## Maximum atomic spin moment and surface energy of films with (101) faces

This table brings together 10 films with (101) faces and their maximum atomic spin moment and surface energy. The numbers come from PBEsol calculations run in GPAW 26.7.0.

```
crystal,crystal structure,film,max. spin moment of an atom (μB),surface energy (J/m²)
MnSn2(101),I4/mcm,4.1 Å,2.774,0.958
CsFe2As2(101),I4/mmm,3.6 Å,2.063,0.919
BaFe2As2(101),I4/mmm,3.7 Å,2.103,1.101
CsMn2P2(101),I4/mmm,7.3 Å,2.869,0.975
SrCo2As2(101),I4/mmm,3.7 Å,0.827,1.131
FeNi(101),P4/mmm,10.1 Å,2.699,2.538
CrSb2(101),I4/mcm,4.2 Å,3.292,0.678
FePt(101),P4/mmm,13.1 Å,2.944,2.110
LaCo2P2(101),I4/mmm,10.6 Å,0.000,1.525
Fe2B(101),I4/mcm,4.8 Å,2.359,3.111
```

Sorting by surface energy leaves the maximum atomic spin moment scattered without a clear pattern.